# Silicon vacancies and their calculated outward shift of the neighbours and maximum gap near the Fermi level

Below are the outward shift of the neighbours and maximum gap near the Fermi level of 13 silicon vacancies. They were calculated with PBE. The program was the unnamed code.

| crystal | crystal structure | defect | mean outward shift of neighbours (Å) | max. gap near the Fermi level (eV) |
|---|---|---|---|---|
| SiC | zinc blende | Si vacancy, cell of 53 atoms | 0.19 | 0.569 |
| Si2GeN4 | Imma | Si vacancy (6-fold site), cell of 27 atoms | 0.37 | 1.625 |
| SnSiO4 | Cmmm | Si vacancy, cell of 23 atoms | 0.22 | 2.005 |
| Si3N4 | I-43d | Si vacancy, cell of 27 atoms | 0.14 | 3.341 |
| HfSiO4 | I4_1/amd | Si vacancy, cell of 35 atoms | 0.08 | 4.351 |
| Si2GeSnO8 | Cmmm | Si vacancy, cell of 23 atoms | 0.17 | 2.326 |
| Si2GeO6 | C2 | Si vacancy, cell of 35 atoms | -0.06 | 2.957 |
| LiCrSi2O6 | C2/c | Si vacancy, cell of 39 atoms | 0.20 | 0.442 |
| Si3Ge3N8 | Pm | Si vacancy (site 1 of 3), cell of 27 atoms | 0.45 | 2.095 |
| YScSi2O7 | C2 | Si vacancy, cell of 32 atoms | 0.32 | 4.008 |
| SiO2 | P6_322 | Si vacancy, cell of 35 atoms | 0.00 | 4.422 |
| Si5GeN8 | I-4 | Si vacancy (site 1 of 2), cell of 27 atoms | 0.12 | 2.803 |
| TiSiC2 | Cm | Si vacancy (site 4 of 5), cell of 39 atoms | 0.72 | 0.313 |

In most cases, the crystal with the larger outward shift of the neighbours has the smaller maximum gap near the Fermi level. The Si vacancy in Si3Ge3N8 and the Si vacancy in LiCrSi2O6 form an exception. The Si vacancy in Si3Ge3N8 has the larger outward shift of the neighbours of the two, with 0.45 Å against 0.20 Å. Its maximum gap near the Fermi level, however, is larger, with 2.095 eV against 0.442 eV. The tendency also fails for the Si vacancy in YScSi2O7 and the Si vacancy in Si2GeSnO8. Here the Si vacancy in YScSi2O7 has a larger outward shift of the neighbours (0.32 Å versus 0.17 Å). Its maximum gap near the Fermi level, however, is larger (4.008 eV versus 2.326 eV).